The table lists density, lattice parameter c and mean nearest-neighbour distance for 8 crystals of space group Pna2_1. All values were calculated at the MACE-MPA-0+D3(BJ) level with MACE 0.3.16.

```
crystal  density (g/cm³)   c (Å)  mean nearest-neighbour distance (Å)
ZnSiN2               4.9  5.0389                               1.8208
MgSiN2               3.2  4.9733                               1.8242
LiGaO2               4.1  5.0447                               1.8881
ZnGeN2               5.9  5.2240                               1.9126
MgGeN2               4.3  5.2052                               1.9219
ScAlN2               3.5  4.9253                               1.9256
LiNbO3               4.6  7.7199                               1.9258
MgZnO2               4.2  5.2095                               1.9705
```

ZnGeN2 has the highest density here (5.9 g/cm³). MgSiN2 has the lowest (3.2 g/cm³). Crystals with a higher density mostly have a larger lattice parameter c as well. ZnSiN2 breaks the pattern when set beside MgZnO2. Its density is higher (4.9 g/cm³ against 4.2 g/cm³). Its lattice parameter c, however, is smaller (5.0389 Å against 5.2095 Å). The 3 crystals that contain zinc have a mean density of 5.0 g/cm³. The others average 3.9 g/cm³.